Each row is one of 16 crystals that contain aluminium, with its effective hole mass and volume per atom as calculated with PBE+D3 in SIESTA.

| crystal | structure | hole mass (mₑ) | volume per atom (Å³) |
|---|---|---|---|
| AlN | wurtzite | 0.62 | 10.547 |
| AlGaAg2Te4 | I-4 | 0.19 | 30.942 |
| Al5P4N | Imm2 | 0.43 | 18.262 |
| Al5SbAs4 | Cm | 0.38 | 24.609 |
| Al4TeSe2S | P3m1 | 0.32 | 26.103 |
| Al2GaInSiO8 | Cm | 2.71 | 10.646 |
| AlInO3 | P6_3/mmc | 1.45 | 11.251 |
| Al2GaAsP2 | I-4m2 | 0.26 | 21.626 |
| AlAgTe2 | I-42d | 0.27 | 30.778 |
| Al2In2SiO8 | C2/m | 2.47 | 11.163 |
| GaAlSb2 | P-4m2 | 0.09 | 29.804 |
| Al8Te3Se3S2 | Pm | 0.33 | 27.200 |
| Al2TeSe | R3m | 0.36 | 28.604 |
| Al4SbAsP2 | Cm | 0.25 | 23.570 |
| AlGaInP3 | Cm | 0.28 | 22.551 |
| Al2InAsP2 | I-4m2 | 0.25 | 23.315 |

- Most of the time, the crystal with the larger effective hole mass is the one with the smaller volume per atom.
- Not every pair fits. With 0.36 mₑ, Al2TeSe has a larger effective hole mass than Al2GaAsP2 (0.26 mₑ), and still its volume per atom of 28.604 Å³ is larger than that of Al2GaAsP2, 21.626 Å³.
- Nothing in the table has a volume per atom above that of AlGaAg2Te4, 30.942 Å³, or below that of AlN, 10.547 Å³.
- Here's one grouping: 3 crystals that contain oxygen, with a mean volume per atom of 11.020 Å³, and the others, with a mean of 24.455 Å³.